Calculated work function and surface energy for films with (110) faces

Below are work function and surface energy for 10 films with (110) faces. The values come from PBE calculations run in VASP 6.6.1.

```
crystal        crystal structure    film  work function (eV)  surface energy (J/m²)
AuPd(110)              CsCl type  13.7 Å                 5.3                  1.120
CoNiSi2(110)              Pmc2_1  11.0 Å                 4.5                  1.740
TaCoSb(110)         half-Heusler   6.3 Å                 4.4                  1.143
Co(110)                      fcc  11.2 Å                 4.4                  2.458
Sn(110)                 I4_1/amd   8.4 Å                 4.3                  0.510
TaTe4(110)                P4/mcc  18.8 Å                 3.9                  0.185
LaIr2As2(110)             P4/nmm   6.5 Å                 3.9                  1.008
HfN(110)               rock salt  14.5 Å                 3.7                  2.623
HfC(110)               rock salt  11.5 Å                 3.7                  3.599
SrHg(110)              CsCl type  14.2 Å                 2.8                  0.486
```

Sorting by work function does not bring out any clear order in surface energy. The surface energy ranges from 0.185 J/m² for TaTe4(110) to 3.599 J/m² for HfC(110).